**Crystals of space group P-3m1: calculated Debye temperature, elastic constant C11 and bulk modulus**

This table holds calculated values, not measured ones: the Debye temperature, elastic constant C11 and bulk modulus of 16 crystals of space group P-3m1, obtained with PET-OMat-S in UPET 0.3.1.

| crystal | elastic Debye temperature (K) | C11 (GPa) | bulk modulus (GPa) |
|---|---|---|---|
| CuAgSb2 | 175.8 | 84.9 | 62 |
| NiPtTe2 | 193.3 | 142.2 | 103 |
| PdPtTe4 | 194.4 | 123.8 | 54 |
| MnCrBi2 | 199.9 | 88.8 | 56 |
| CoAgSn2 | 219.4 | 111.8 | 77 |
| Fe3Co4Ni2Sn3 | 230.5 | 219.4 | 148 |
| Ta2Mo | 263.1 | 290.3 | 208 |
| Ru2W | 296.3 | 421.2 | 275 |
| NiCu2Ag | 316.6 | 211.1 | 136 |
| Y2O3 | 381.8 | 242.3 | 141 |
| CoCu | 405.1 | 274.1 | 165 |
| NaLi2LaP2 | 423.9 | 116.4 | 50 |
| TiAl2Ru3 | 465.4 | 321.2 | 199 |
| ZrWN2 | 612.4 | 479.5 | 290 |
| Nb2SiN3 | 710.4 | 491.5 | 280 |
| ZrAlN2 | 757.5 | 451.3 | 222 |

On the whole, the elastic constant C11 is higher where the bulk modulus is higher, though not in every case. Compare CuAgSb2 with NaLi2LaP2. Although CuAgSb2 has the higher bulk modulus, 62 GPa against 50 GPa, its elastic constant C11 of 84.9 GPa is lower than that of NaLi2LaP2, 116.4 GPa.